Calculated electron affinity, minimum direct gap and ionisation energy of films that contain aluminium

This table contains 10 films that contain aluminium and their electron affinity, minimum direct gap and ionisation energy, each calculated with HSE06@PBE in GPAW 26.7.0. All structures were relaxed with LDA before these calculations.

| crystal | crystal structure | film | electron affinity (eV) | minimum direct gap (eV) | ionisation energy (eV) |
|---|---|---|---|---|---|
| TaAlO4(100) | I-4m2 | 3.8 Å | 2.767 | 6.424 | 8.9 |
| NbAlO4(010) | Cmmm | 9.7 Å | 4.746 | 3.494 | 8.2 |
| AlGaO3(100) | C2/m | 11.5 Å | 2.926 | 5.154 | 8.1 |
| AlN(10-10) | wurtzite | 16.1 Å | 2.470 | 4.181 | 6.5 |
| AlP(10-10) | wurtzite | 6.6 Å | 3.634 | 2.974 | 6.2 |
| GaAlP2(11-20) | P3m1 | 7.6 Å | 3.615 | 2.601 | 6.1 |
| Al3AsP2(100) | Imm2 | 7.8 Å | 4.046 | 2.397 | 6.1 |
| Al2GaP3(11-20) | P3m1 | 9.6 Å | 4.395 | 1.891 | 6.1 |
| GaAlAs2(010) | Cm | 4.0 Å | 3.435 | 2.627 | 6.1 |
| AlGaInAs3(11-20) | P3m1 | 4.1 Å | 3.381 | 2.449 | 5.7 |

The minimum direct gap is mostly larger where the ionisation energy is higher, though not in every case. The tendency does not hold for Al2GaP3(11-20) and AlGaInAs3(11-20). Although Al2GaP3(11-20) has the higher ionisation energy, 6.1 eV compared with 5.7 eV, its minimum direct gap of 1.891 eV is smaller than the 2.449 eV of AlGaInAs3(11-20).